## Calculated band gap and effective electron mass for crystals that contain aluminium

For 6 crystals that contain aluminium, I calculated the band gap and effective electron mass with LAK in VASP, and the results are in the table below. The crystal structures were relaxed with LDA before these calculations. As for the mean atomic mass, that is taken from the formula rather than calculated.

| crystal | band gap (eV) | mean atomic mass (u) | electron mass (mₑ) |
|---|---|---|---|
| Al3Ga3Sb5P (P3m1) | 0.6 | 77.5 | 0.2 |
| AlIn3O6 (R3) | 2.9 | 46.7 | 0.3 |
| Sc2AlInO6 (R3) | 4.7 | 32.8 | 0.5 |
| TaAlSi2O8 (I-4m2) | 4.8 | 32.7 | 1.4 |
| Lu2AlGaO6 (C2/m) | 4.8 | 54.3 | 0.4 |
| Sc2AlGaO6 (Cm) | 4.9 | 28.3 | 1.6 |

Of all the crystals here, Sc2AlGaO6 has the largest band gap (4.9 eV) and Al3Ga3Sb5P the smallest (0.6 eV). Where the band gap is larger, the effective electron mass tends to be larger too. Lu2AlGaO6 and Sc2AlInO6 go the other way. The band gap is 4.8 eV for Lu2AlGaO6 and 4.7 eV for Sc2AlInO6, so larger for Lu2AlGaO6, but the effective electron mass of Lu2AlGaO6 is smaller, 0.4 mₑ against 0.5 mₑ.